In this round I calculated volume per atom and density for 15 crystals of space group Fd-3m using SIESTA 5.4.2 with PBEsol, and I list the values here.

| crystal | volume per atom (Å³) | density (g/cm³) |
|---|---|---|
| LiNiO2 | 8.26 | 4.9 |
| CO2 | 10.67 | 2.3 |
| LiZn | 13.27 | 4.5 |
| KOs2O6 | 14.28 | 6.7 |
| RbOs2O6 | 14.35 | 7.2 |
| Ni3S4 | 14.56 | 5.0 |
| LiSi | 15.03 | 1.9 |
| RbAlO2 | 16.45 | 3.6 |
| CsAlO2 | 16.88 | 4.7 |
| MnS2 | 17.11 | 3.9 |
| NaAu | 19.51 | 9.4 |
| InAg | 20.60 | 9.0 |
| ZrS2 | 22.65 | 3.8 |
| SnS2 | 23.53 | 4.3 |
| PbS2 | 26.03 | 5.8 |

I find the largest volume per atom for PbS2, at 26.03 Å³, and the smallest volume per atom for LiNiO2, at 8.26 Å³. I looked for a trend between density and volume per atom but found none that is clear in these data. To obtain the density in g/cm³, I take the mean atomic mass in u, divide it by the volume per atom in Å³ and multiply the result by 1.6605. The mean volume per atom differs between the two groups, at 12.19 Å³ for the 3 crystals that contain lithium and 18.05 Å³ for all others.